# Calculated volume per atom and lattice parameter c of crystals with the wurtzite structure

This table gathers calculated values of volume per atom and lattice parameter c for 8 crystals with the wurtzite structure. The calculations used revTPSS and were run in VASP 6.6.1.

| crystal | volume per atom (Å³) | c (Å) |
|---|---|---|
| AlSb | 29.496 | 7.171 |
| InAs | 28.598 | 7.085 |
| InN | 15.888 | 5.752 |
| BAs | 13.677 | 5.574 |
| GaAs | 22.769 | 6.581 |
| GeSn | 28.865 | 7.113 |
| ZnO | 11.962 | 5.222 |
| AlAs | 22.982 | 6.592 |

The order by volume per atom and the order by lattice parameter c match without exception. Down a single group of the periodic table, the volume per atom goes up and down: BAs 13.677 Å³, AlAs 22.982 Å³, GaAs 22.769 Å³, InAs 28.598 Å³.